Band gaps across crystals of space group Pm that contain phosphorus

This table holds calculated values of the band gaps for 8 crystals of space group Pm that contain phosphorus. The calculations were done in GPAW at the RPBE+D3 level. The crystal structures were not relaxed with the same method. That step had already been done with PBEsol. The mean atomic mass is not a calculated result. It follows directly from the chemical formula.

| crystal | band gap (eV) | mean atomic mass (u) |
|---|---|---|
| Al5Ga2InAs6P2 | 1.371 | 56.29 |
| AlGaIn2As3P | 0.682 | 72.76 |
| Al2AsP | 1.389 | 39.96 |
| Al3GaAs3P | 1.383 | 50.80 |
| Al3Ga2In3As6P2 | 0.940 | 67.27 |
| In2AsP | 0.244 | 83.88 |
| Ga2AsP | 1.218 | 61.34 |
| AlGa3As3P | 1.069 | 61.49 |

Among these crystals, Al2AsP has the largest band gap, at 1.389 eV, and In2AsP the smallest band gap, at 0.244 eV. In this table, the crystal that comes first by mean atomic mass comes last by band gap, and so on through the whole list, with no exceptions. The 4 crystals that contain indium have a mean band gap of 0.809 eV, while the others have a mean of 1.265 eV. Consider Al2AsP 1.389 eV, Ga2AsP 1.218 eV, In2AsP 0.244 eV. Here a single element is replaced by the one below it in the same group, and each time the band gap decreases.

As a rule, band gaps from RPBE+D3 come out smaller than those found by measurement. These calculations are silent on whether the crystals can be made in practice. Several of them may exist only on paper.